### Lattice parameter a and density computed for a set of crystals of the CsCl type

The lattice parameter a and density of 10 crystals of the CsCl type were computed at the PBEsol+D3(BJ) level with GPAW 26.7.0. The table below collects the results. The mean atomic mass required no calculation. It was determined from the formula of each crystal.

```
crystal	a (Å)	mean atomic mass (u)	density (g/cm³)
TlCl	3.70	119.91	7.89
InPd	3.21	110.62	11.14
InRh	3.16	108.86	11.45
AlAu	3.14	111.98	11.96
NbRu	3.11	96.99	10.74
TiRh	3.04	75.39	8.90
AlIr	2.96	109.60	13.98
AlRu	2.95	64.03	8.26
AlRh	2.95	64.95	8.39
TiNi	2.94	53.28	6.98
```

Of all entries, the lattice parameter a of TlCl was largest (3.70 Å), and that of TiNi was smallest (2.94 Å). A larger lattice parameter a generally went together with a higher mean atomic mass. NbRu was an exception when compared with AlIr. Its lattice parameter a was larger, 3.11 Å against 2.96 Å, and yet its mean atomic mass was lower, 96.99 u against 109.60 u. The lattice parameter a of AlIr (2.96 Å) was close to that of TiNi (2.94 Å). Their mean atomic mass, however, was clearly different, at 109.60 u and 53.28 u.